Crystals that contain gallium: calculated minimum direct gaps

For 11 crystals that contain gallium, the table shows the minimum direct gaps. These were obtained from r2SCAN+D4 calculations in VASP. The geometry of each crystal was relaxed beforehand, using r2SCAN. Unlike the other columns, the mean atomic mass comes from the formula alone.

```
crystal     structure  minimum direct gap (eV)  mean atomic mass (u)
AlGa3Sb4         Amm2                      0.5                    90
Ga3Sb2As        I-4m2                      0.3                    88
Ga2In3As5          C2                      0.3                    86
Ga3SbAs2           Cm                      0.3                    80
GaAs         wurtzite                      0.9                    72
AlGa2As3         Imm2                      1.5                    65
Al4GaB3As8         Cm                      0.8                    51
GaInO3       P6_3/mmc                      2.4                    47
AlGaInN3         P2_1                      2.1                    42
KGaSO            Pmm2                      0.6                    39
GaB2P3           P3m1                      1.5                    31
```

- The mean atomic mass and the minimum direct gap tend to move in opposite directions. Where the mean atomic mass is higher, the minimum direct gap is mostly smaller.
- The tendency fails for AlGa2As3 and KGaSO. Of the two, AlGa2As3 has the higher mean atomic mass, with 65 u against 39 u. But the minimum direct gap of AlGa2As3 is larger: 1.5 eV against 0.6 eV.
- The minimum direct gap averages 0.4 eV over the 3 crystals that contain antimony. Over the rest it averages 1.3 eV.